Calculated defect formation energy, maximum shift of a host atom, gap between filled and empty levels and outward shift of the neighbours of point defects in crystals that contain cadmium

Calculated with PBEsol in VASP 6.6.1, the defect formation energy, maximum shift of a host atom, gap between filled and empty levels and outward shift of the neighbours of 15 point defects in crystals that contain cadmium are collected in the table below.

| crystal | crystal structure | defect | defect formation energy (eV) | max. shift of a host atom (Å) | gap between filled and empty levels (eV) | mean outward shift of neighbours (Å) |
|---|---|---|---|---|---|---|
| Cd3SeS2 | Imm2 | Cd vacancy (next to 2 S and 2 Se), cell of 29 atoms | 3.326 | 0.89 | 0.894 | −0.474 |
| CdHg2Te3 | P3m1 | Cd vacancy, cell of 23 atoms | 2.099 | 0.31 | 0.000 | −0.260 |
| CdSi2SnO6 | C2/c | Si-on-Cd antisite, cell of 40 atoms | 0.624 | 0.40 | 2.102 | 0.075 |
| Cd2SeS | P3m1 | S-on-Se antisite (site 2 of 2), cell of 32 atoms | −0.138 | 0.12 | 0.646 | −0.081 |
| Zn2CdSeS2 | Imm2 | Zn-on-Cd antisite, cell of 30 atoms | −0.313 | 0.16 | 1.201 | −0.153 |
| MgGa4CdO8 | F-43m | O vacancy (next to 3 Ga and 1 Mg), cell of 27 atoms | 5.468 | 0.04 | 0.906 | −0.017 |
| MgZnCdO3 | Cm | O vacancy (next to 2 Cd, 1 Mg and 1 Zn), cell of 35 atoms | 2.996 | 0.36 | 1.430 | −0.126 |
| TiCdAsP | R3m | As-on-P antisite, +1% biaxial strain in the (0001) plane, cell of 32 atoms | 0.162 | 0.10 | 0.530 | 0.081 |
| CdHgPI | Pmm2 | I vacancy, cell of 31 atoms | 2.769 | 0.30 | 0.000 | 0.223 |
| Zn2Cd2Se3S | Pm | Se vacancy (site 3 of 3), cell of 31 atoms | 3.213 | 0.96 | 1.337 | −0.078 |
| ZnCdHgSe3 | Imm2 | Cd vacancy, cell of 29 atoms | 2.856 | 0.35 | 0.000 | −0.267 |
| Cd5Te3Se2 | Cm | Se-on-Te antisite (site 2 of 3), cell of 30 atoms | −0.336 | 0.14 | 0.412 | −0.133 |
| MgZn2Cd3O6 | P3m1 | Cd-on-Mg antisite, cell of 48 atoms | 3.268 | 0.19 | 0.000 | 0.170 |
| Cd3TeSeS | P3m1 | Te-on-S antisite, −1.5% biaxial strain in the (0001) plane, cell of 24 atoms | 0.561 | 0.35 | 0.041 | 0.202 |
| MgZn4CdO6 | P2/m | Mg-on-Zn antisite (site 2 of 2), cell of 24 atoms | −2.919 | 0.03 | 0.855 | −0.019 |

The outward shift of the neighbours gives no clear indication of the maximum shift of a host atom here. Of all entries, the I vacancy in CdHgPI shows the largest outward shift of the neighbours and the Cd vacancy in Cd3SeS2 the smallest, with 0.223 Å and −0.474 Å respectively.

All defects are taken as neutral, with energies referred to atoms exchanged with the pure elements.